A table of crystals that contain selenium with their minimum direct gaps

Let us work through a set of 10 crystals that contain selenium. Their minimum direct gaps were calculated with GPAW 26.7.0 at the HSE06@PBE level and are listed below. Before these calculations, the crystal structures had been relaxed with r2SCAN. The mean atomic mass listed here follows from the formula and does not depend on the calculations.

| crystal | structure | minimum direct gap (eV) | mean atomic mass (u) |
|---|---|---|---|
| Pb4TeSeS2 | C2/m | 0.87 | 137.4 |
| Cd4TeSeS2 | Amm2 | 1.06 | 90.0 |
| Cd3Te2Se | Imm2 | 1.21 | 111.9 |
| HgPbSe2 | P3m1 | 1.29 | 141.4 |
| MgCd2Te2Se | P3m1 | 1.56 | 97.2 |
| MgZnCd2Se4 | Cm | 1.90 | 78.8 |
| Ag2SeBr6 | Fm-3m | 2.09 | 86.0 |
| LaTlSe2 | R-3m | 2.59 | 125.3 |
| RbNaSe | half-Heusler | 2.75 | 62.5 |
| BeSe | P4_2/mnm | 4.27 | 44.0 |

Reading down the minimum direct gap column, BeSe has the largest value at 4.27 eV, and Pb4TeSeS2 has the smallest at 0.87 eV. Now compare minimum direct gap with mean atomic mass. On the whole, the crystals with a larger minimum direct gap are the ones whose mean atomic mass is lower. A departure from this is found for LaTlSe2 and Cd4TeSeS2. Although the minimum direct gap of LaTlSe2 is larger (2.59 eV versus 1.06 eV), its mean atomic mass is higher (125.3 u versus 90.0 u). Splitting the table helps here. The 4 crystals that contain tellurium average 1.18 eV in minimum direct gap, while the rest average 2.48 eV. These calculations say nothing about whether each crystal can be made, and a few exist only on paper.